Calculations with rigid-ion Morse, performed in LAMMPS, provide the volumes per atom of the 7 crystals that contain tin shown below. The mean atomic mass is not a calculated result but follows directly from the chemical formula.

| crystal | mean atomic mass (u) | volume per atom (Å³) |
|---|---|---|
| ZrSi4Ge2SnO16 (Cm) | 30.1 | 9.72 |
| Mg2SnO4 (Imma) | 33.0 | 11.63 |
| GeSnO4 (Pmma) | 42.6 | 11.74 |
| ZrSn3O8 (Immm) | 47.9 | 12.19 |
| CaMgSn2O6 (R3) | 39.8 | 12.39 |
| ZrSnO4 (I4_1md) | 45.7 | 12.40 |
| Si3SnO8 (Fmm2) | 27.6 | 20.35 |

The largest volume per atom belongs to Si3SnO8 (20.35 Å³), the smallest to ZrSi4Ge2SnO16 (9.72 Å³). Within this set, the mean atomic mass does not follow the volume per atom in any recognizable way.